### Computed effective hole mass and density of crystals of four elements

This page collects the effective hole mass and density of 10 crystals of four elements, as calculated with LDA in VASP 6.6.1.

\begin{tabular}{lrrr}
\hline
crystal & structure & hole mass (mₑ) & density (g/cm³) \\
\hline
Na2Bi2Se3S & Imm2 & 0.12 & 6.242 \\
GaB2PN2 & I-4m2 & 0.33 & 4.448 \\
Mg4TeSe2S & Amm2 & 0.45 & 3.297 \\
ScVPb2O6 & Amm2 & 0.50 & 7.786 \\
MgCdPF & P-6m2 & 0.66 & 3.954 \\
HfPbBi2O6 & R3 & 0.85 & 9.982 \\
LaYAl2O6 & R32 & 0.98 & 6.144 \\
LaScAl2O6 & R32 & 0.99 & 5.571 \\
Sr2HfPbO6 & Amm2 & 1.02 & 7.728 \\
LaLuSc2O6 & P-3m1 & 2.12 & 6.136 \\
\hline
\end{tabular}

The density is highest for HfPbBi2O6 and lowest for Mg4TeSe2S, at 9.982 g/cm³ and 3.297 g/cm³ respectively. Across these crystals, the density and the effective hole mass do not appear to be related in any obvious way. Of the crystals in the table, 3 contain lead. Their mean density is 8.499 g/cm³, while that of the others is 5.113 g/cm³. LaYAl2O6 and LaLuSc2O6 have almost the same density (6.144 g/cm³ and 6.136 g/cm³), but their effective hole mass differs clearly: 0.98 mₑ against 2.12 mₑ. Some of these crystals exist only on paper, and calculations like these do not show which of them can be made.